# Properties of crystals of two elements: Fermi velocity and density of states near the Fermi level

For 7 crystals of two elements, the Fermi velocity and density of states near the Fermi level were calculated with PBE, using PySCF, and are collected in the table. The geometries used here were obtained from an earlier relaxation with LDA.

\begin{tabular}{lrrr}
\hline
crystal & structure & mean Fermi velocity (×10⁵ m/s) & DOS within 0.2 eV of the Fermi level (states/eV per atom) \\
\hline
InPd3 & Cu3Au type & 3.7 & 0.761 \\
TbAs & rock salt & 4.0 & 0.962 \\
ErAs & rock salt & 0.3 & 7.973 \\
Al2Ru & antifluorite & 7.8 & 0.398 \\
MnIr & P4/mmm & 5.4 & 0.884 \\
DyAs & rock salt & 0.7 & 3.165 \\
LaSe & rock salt & 8.4 & 0.498 \\
\hline
\end{tabular}

The density of states near the Fermi level ranges from 0.398 states/eV per atom for Al2Ru to 7.973 states/eV per atom for ErAs. Crystals with a higher density of states near the Fermi level mostly have a lower Fermi velocity. One exception is given by TbAs and InPd3, with values of density of states near the Fermi level of 0.962 states/eV per atom and 0.761 states/eV per atom and values of Fermi velocity of 4.0 ×10⁵ m/s and 3.7 ×10⁵ m/s. Here the crystal with the higher density of states near the Fermi level, TbAs, has the higher Fermi velocity. Among the listed crystals, 3 contain arsenic. Their mean density of states near the Fermi level is 4.033 states/eV per atom, compared with 0.635 states/eV per atom for the rest.